### Bulk modulus, formation energy and volume per atom of crystals that contain tin

Calculations with PBE in the unnamed code gave the bulk modulus, formation energy and volume per atom of 16 crystals that contain tin, which are listed in the table.

| crystal | structure | bulk modulus (GPa) | formation energy (eV/atom) | volume per atom (Å³) |
|---|---|---|---|---|
| Si3SnO8 | Pmm2 | 231.54 | -2.20 | 9.17 |
| TiSi8SnC10 | R3m | 193.15 | -0.04 | 11.32 |
| SnO2 | fluorite | 186.80 | -1.36 | 11.34 |
| Si2SnC3 | Cm | 174.92 | 0.21 | 12.35 |
| Ti3SnO8 | C222 | 171.41 | -2.66 | 12.37 |
| TiSn3O8 | C222 | 150.79 | -1.91 | 13.61 |
| Si3GeSnC3 | P3m1 | 129.06 | 0.39 | 14.34 |
| Ca2SnO4 | Pbam | 116.79 | -2.47 | 13.43 |
| Si2GeSn | P4/mmm | 72.23 | 0.40 | 20.48 |
| Si2Ge2SnC | P3m1 | 65.74 | 0.55 | 20.10 |
| SiGe3Sn3C | R3m | 60.52 | 0.35 | 23.92 |
| Sr4Sn2BiSbP4 | I4mm | 42.27 | -0.72 | 29.54 |
| Sn3Pb3Te5S | Pmmm | 41.24 | -0.34 | 32.90 |
| Mg3Sn | P6_3/mmc | 40.52 | -0.11 | 22.82 |
| In3Sn | Cmmm | 38.42 | 0.01 | 27.63 |
| HfSi4Ge2SnO16 | C2 | 13.43 | -2.33 | 16.95 |

Where the bulk modulus was higher, the volume per atom was mostly smaller. SiGe3Sn3C and HfSi4Ge2SnO16 did not fit this. The bulk modulus of SiGe3Sn3C was higher (60.52 GPa against 13.43 GPa), but its volume per atom, 23.92 Å³, was larger than the 16.95 Å³ of HfSi4Ge2SnO16. Likewise, Sr4Sn2BiSbP4 had a higher bulk modulus than Mg3Sn, 42.27 GPa compared with 40.52 GPa. Its volume per atom, at 29.54 Å³, was nevertheless larger than the 22.82 Å³ recorded for Mg3Sn. Of the crystals in the table, 3 contain titanium. Their mean bulk modulus was 171.78 GPa, against 93.34 GPa for the others. Of all entries, Si3SnO8 had the highest bulk modulus, at 231.54 GPa, and HfSi4Ge2SnO16 the lowest, at 13.43 GPa.